This table gives lattice parameter a, band gap and formation energy for 9 crystals of space group Imma that contain oxygen. They were computed in Quantum ESPRESSO at the PBEsol level.

```
crystal    a (Å)  band gap (eV)  formation energy (eV/atom)
YAlO3       5.20          4.365                     -3.4164
MgAl2O4     5.67          4.668                     -3.0076
BaHfGe2O7   6.80          2.170                     -2.3730
AlInO3      5.25          1.871                     -2.3144
WMoO6       7.49          0.181                     -2.0784
MgTiPtO4    5.71          0.000                     -2.0436
Ca3SiO      6.58          0.000                     -1.5514
MnCdGeO4    6.02          0.277                     -1.3879
InCuSnO4    6.01          0.000                     -1.2375
```

Splitting the table gives a mean band gap of 3.635 eV for the 3 crystals that contain aluminium and 0.438 eV for all others. Across the table, the formation energy tends to be lower in crystals whose band gap is larger. Compare MnCdGeO4 and MgTiPtO4: the band gap is 0.277 eV for MnCdGeO4 and 0.000 eV for MgTiPtO4, while the formation energy is -1.3879 eV/atom and -2.0436 eV/atom. So the crystal with the larger band gap here has the higher formation energy.